### Crystals of space group Imm2 that contain phosphorus: band gaps

For 7 crystals of space group Imm2 that contain phosphorus, the band gaps given below were calculated with PBE+D3(BJ), using GPAW. The mean atomic mass given in the table derives from the formula alone.

| crystal | band gap (eV) | mean atomic mass (u) |
|---|---|---|
| Al2InAs2P | 1.529 | 58.27 |
| Al2GaAs2P | 1.484 | 50.75 |
| Ga3AsP2 | 1.224 | 57.67 |
| AlB3P4 | 0.561 | 22.91 |
| Al2BAs2P | 0.506 | 40.93 |
| B4AsPN2 | 0.000 | 22.14 |
| Al4AsPN2 | 0.000 | 30.23 |

The 3 crystals that contain boron have a mean band gap of 0.356 eV, the others a mean of 1.059 eV. Crystals with a higher mean atomic mass generally have a larger band gap as well. Ga3AsP2 and Al2GaAs2P are one exception. Ga3AsP2 has the higher mean atomic mass of the two, 57.67 u compared with 50.75 u, while its band gap, 1.224 eV, is smaller than that of Al2GaAs2P, 1.484 eV. As a rule, band gaps obtained with PBE+D3(BJ) fall below the measured ones. It cannot be inferred from these calculations that all of the crystals are obtainable in practice, and some have so far been proposed only theoretically.